### Results for point defects in crystals that contain zirconium: maximum shift of a host atom and outward shift of the neighbours

Calculations with MACE-MPA-0 in MACE 0.3.16 yield the maximum shift of a host atom and outward shift of the neighbours of the 13 point defects in crystals that contain zirconium in the table.

| crystal | crystal structure | defect | max. shift of a host atom (Å) | mean outward shift of neighbours (Å) |
|---|---|---|---|---|
| Zr2RuC | P6_3/mmc | C vacancy, cell of 31 atoms | 0.062 | 0.06 |
| ZrHf5N6 | C2/m | Hf vacancy (site 2 of 3), cell of 35 atoms | 0.115 | 0.07 |
| Zr2TaNb5N5 | Pmm2 | N vacancy (site 4 of 5), cell of 25 atoms | 0.056 | -0.01 |
| ZrTiAl2Sb2 | F222 | Ti-on-Sb antisite, cell of 36 atoms | 0.345 | -0.06 |
| ZrTi5N6 | C2/m | N vacancy (next to 5 Ti and 1 Zr), cell of 35 atoms | 0.102 | 0.08 |
| ZrNb2 | cubic Laves | Zr-on-Nb antisite, cell of 24 atoms | 0.070 | 0.06 |
| ZrSiC2 | P3m1 | Zr vacancy (site 2 of 3), cell of 35 atoms | 0.629 | 0.48 |
| Ba2ZrHfO6 | P4/mmm | Ba vacancy, cell of 29 atoms | 0.152 | 0.11 |
| Zr2NiPdSn2 | R3m | Pd-on-Zr antisite (10-fold site), cell of 24 atoms | 0.100 | -0.03 |
| ZrTiPt2Si4 | Pm | Si vacancy (site 1 of 4), cell of 31 atoms | 0.246 | -0.04 |
| ZrMoN2 | P-6m2 | Zr-on-Mo antisite, cell of 36 atoms | 0.057 | 0.05 |
| Zr5Sn2C3 | R-3m | Zr vacancy (site 2 of 3), cell of 29 atoms | 0.148 | 0.15 |
| Zr4ZnGeC2 | P-6m2 | Zn vacancy, cell of 31 atoms | 0.079 | 0.00 |

In the table, the largest maximum shift of a host atom belongs to the Zr vacancy in ZrSiC2 (0.629 Å) and the smallest maximum shift of a host atom to the N vacancy in Zr2TaNb5N5 (0.056 Å). The outward shift of the neighbours does not follow the maximum shift of a host atom in any clear way here.